### Calculation results for films with (100) faces, density of states near the Fermi level and work function

Calculations with PBE in GPAW gave the density of states near the Fermi level and work function of 15 films with (100) faces. These values are collected in the table. The crystal structures were relaxed beforehand with PBEsol.

```
crystal          crystal structure                     film  DOS within 0.2 eV of the Fermi level (states/eV per atom)  work function (eV)
Ti2WSi3Ge3(100)                  –   8 Å, Ge at the surface                                                      0.540                4.68
ZrTiSi2Ge2(100)                 C2                    4.4 Å                                                      0.590                4.11
LaCu2Si2(100)               I4/mmm                    8.2 Å                                                      0.461                3.86
RuW3Mo(100)                      –  13 Å, Ru at the surface                                                      0.924                4.60
Hf3Ti2Ta4(100)                   –   7 Å, Ta at the surface                                                      1.519                4.47
Sn(100)                          –   9 Å, Sn at the surface                                                      0.485                4.03
MoP2(100)                   Cmc2_1                    9.4 Å                                                      0.578                4.38
TiNiGe2(100)                Pmn2_1                    7.7 Å                                                      0.595                4.28
PdSi(100)                     Pnma                    5.6 Å                                                      0.444                4.93
Au2SnTe3(100)                 Imm2                    9.1 Å                                                      0.574                4.63
HfTi2(100)                       –   7 Å, Ti at the surface                                                      1.775                4.47
TiWSi2Ge2(100)                  C2                    8.3 Å                                                      0.554                4.39
InCo2Sb(100)                  C2/m                    6.0 Å                                                      1.055                3.87
ZrVP(100)                     Pnma                    9.8 Å                                                      0.683                4.56
WSiGe(100)                    I4mm                    6.5 Å                                                      0.733                4.83
```

Knowing the density of states near the Fermi level of a crystal in this table says little about its work function. The density of states near the Fermi level is highest for HfTi2(100) and lowest for PdSi(100). The values are 1.775 states/eV per atom and 0.444 states/eV per atom. The crystals that contain silicon number 6. They have a mean density of states near the Fermi level of 0.554 states/eV per atom. For the rest it is 0.910 states/eV per atom.